Table of outward shift of the neighbours and maximum gap near the Fermi level for nitrogen vacancies

We calculated the outward shift of the neighbours and maximum gap near the Fermi level of 17 nitrogen vacancies with PBEsol, using Quantum ESPRESSO 7.5. The table collects the results.

| crystal | crystal structure | defect | mean outward shift of neighbours (Å) | max. gap near the Fermi level (eV) |
|---|---|---|---|---|
| B2PN | R3m | N vacancy, cell of 51 atoms | -0.381 | 0.3 |
| Sn3N4 | P6_3/m | N vacancy (site 1 of 2), cell of 27 atoms | -0.130 | 0.8 |
| SiGe5N8 | Pm | N vacancy (site 2 of 8), cell of 27 atoms | -0.122 | 1.0 |
| Si3N4 | P31c | N vacancy (site 4 of 4), cell of 27 atoms | -0.087 | 2.8 |
| Ga3AlN4 | P3m1 | N vacancy (site 2 of 4), cell of 31 atoms | -0.071 | 1.8 |
| InN | wurtzite | N vacancy, −1.5% biaxial strain in the (0001) plane, cell of 35 atoms | -0.069 | 0.8 |
| ZnGeN2 | R3m | N vacancy (next to 3 Ge and 1 Zn), cell of 27 atoms | -0.045 | 0.6 |
| Al2Ga3InN6 | R3 | N vacancy (site 1 of 4), cell of 23 atoms | -0.016 | 2.0 |
| V3Al3N8 | Pm | N vacancy (site 8 of 8), cell of 27 atoms | -0.003 | 0.8 |
| InAlN2 | P3m1 | N vacancy (site 5 of 6), cell of 35 atoms | 0.026 | 0.6 |
| Zr2SN2 | P6_3/mmc | N vacancy, cell of 29 atoms | 0.053 | 0.5 |
| ScN | zinc blende | N vacancy, cell of 31 atoms | 0.066 | 1.0 |
| YSc5N6 | P2/m | N vacancy (site 2 of 4), cell of 23 atoms | 0.071 | 0.3 |
| Sc3Al2N5 | C2/m | N vacancy (next to 3 Al and 3 Sc), cell of 29 atoms | 0.074 | 0.6 |
| Sc3GaIn4N8 | P3m1 | N vacancy (site 7 of 8), cell of 47 atoms | 0.084 | 0.5 |
| Sc4InN5 | R-3m | N vacancy (site 3 of 3), cell of 29 atoms | 0.094 | 0.8 |
| Al2BN3 | – | N vacancy, sheet, cell of 23 atoms | 0.175 | 2.8 |

The outward shift of the neighbours ranges from -0.381 Å for the N vacancy in B2PN up to 0.175 Å for the N vacancy in Al2BN3. The maximum gap near the Fermi level and the outward shift of the neighbours vary here without any clear connection. Split the table: 5 crystals contain scandium. Their mean outward shift of the neighbours is 0.078 Å, against -0.056 Å for the rest.